The following maximum atomic spin moment, degree of spin polarisation near the Fermi level and density of states near the Fermi level of 9 crystals that contain silver were calculated with FLEUR MaX-R8.1 at the PW91 level. The geometries were relaxed with PBEsol prior to these calculations. Mean atomic masses are taken from the formulas, not from the calculations.

```
crystal	structure	mean atomic mass (u)	max. spin moment of an atom (μB)	degree of spin polarisation (%)	DOS within 0.2 eV of the Fermi level (states/eV per atom)
TmInAg2	Heusler	124.87	1.3	86	3.41
AgRu3	Cu3Au type	102.77	0.5	18	1.44
CoAg	Cmmm	83.40	1.7	69	0.97
Co2Ag	I4/mcm	75.25	1.7	64	0.88
Ag3Ru	Cmmm	106.17	0.8	9	0.74
CoAg3	Cmmm	95.64	1.8	60	0.73
MnAlAgPt	F-43m	96.22	3.7	28	0.45
MnGaAgPt	F-43m	106.90	3.7	25	0.45
MnAgPtGe	F-43m	107.63	3.8	2	0.36
```

Where the maximum atomic spin moment is larger, the density of states near the Fermi level is mostly lower. Compare CoAg with Ag3Ru: the maximum atomic spin moment is 1.7 μB against 0.8 μB, while the density of states near the Fermi level is 0.97 states/eV per atom against 0.74 states/eV per atom, so the density of states near the Fermi level of CoAg is higher despite its larger maximum atomic spin moment. The 3 crystals that contain manganese have a mean density of states near the Fermi level of 0.42 states/eV per atom, the others one of 1.36 states/eV per atom.